We computed Fermi velocity, mean nearest-neighbour distance and density with r2SCAN in VASP for 9 crystals of two elements, and the table gives the results. Unlike the other columns, the mean atomic mass needs no calculation, since the formula fixes it.

| crystal | structure | mean Fermi velocity (×10⁵ m/s) | mean nearest-neighbour distance (Å) | density (g/cm³) | mean atomic mass (u) |
|---|---|---|---|---|---|
| NiSi2 | I4/mmm | 7.2 | 2.27 | 5.08 | 38.3 |
| TiGe | rock salt | 4.0 | 2.59 | 5.77 | 60.2 |
| Cr2C | CdI2 type | 3.8 | 1.95 | 6.61 | 38.7 |
| YAg | Cmcm | 3.6 | 3.02 | 6.64 | 98.4 |
| ScPd | CsCl type | 6.9 | 2.86 | 7.01 | 75.7 |
| ZrNi3 | Cu3Au type | 1.2 | 2.63 | 8.63 | 66.8 |
| MoAs | I4_1md | 3.6 | 2.55 | 8.75 | 85.4 |
| AuBr | rock salt | 4.1 | 2.87 | 9.69 | 138.4 |
| ZrPt | CsCl type | 5.7 | 2.90 | 12.72 | 143.2 |

There is no obvious pattern linking the density to the Fermi velocity in these results. Looking at the Fermi velocity, NiSi2 sits at the top with 7.2 ×10⁵ m/s, while ZrNi3 is at the bottom with 1.2 ×10⁵ m/s.